Crystals that contain germanium: volume per atom and density

Take 12 crystals that contain germanium. Their volume per atom and density were worked out with PBE in the unnamed plane-wave code, and that is what the table shows. Keep in mind that the mean atomic mass is fixed by the formula and isn't calculated.

```
crystal,structure,volume per atom (Å³),mean atomic mass (u),density (g/cm³)
ScGe,Cmcm,19.3,58.79,5.06
Na3YbGeSe,R3m,26.2,65.60,4.16
Zn2GeN2,P6/mmm,17.8,46.28,4.32
Zr2PdSi4Ge,P4/mmm,16.6,59.23,5.93
GeAs5,P4/mmm,23.5,74.54,5.27
Y2GeS4,spinel,26.0,54.10,3.46
W3MoGe8,P4/mmm,15.4,102.38,11.02
GeSe5,P4,38.2,77.91,3.39
GeSn2,Fmmm,25.1,103.35,6.84
Si4Ge,P6/mmm,17.4,36.99,3.52
CrMo2Ge6,Fmmm,15.0,75.52,8.37
SiGe4,P-6m2,18.5,63.72,5.73
```

GeSe5 comes out with the largest volume per atom in the table, 38.2 Å³, while CrMo2Ge6 has the smallest, 15.0 Å³. If you sort by volume per atom, the densities tend to drop as you go, so a larger volume per atom mostly goes with a lower density. An exception is GeSn2: its volume per atom is larger than that of Si4Ge (25.1 Å³ against 17.4 Å³), yet its density is higher (6.84 g/cm³ against 3.52 g/cm³). GeSn2 is denser than Si4Ge even though its volume per atom is larger, and the reason is simply that its atoms are heavier on average, 103.35 u against 36.99 u.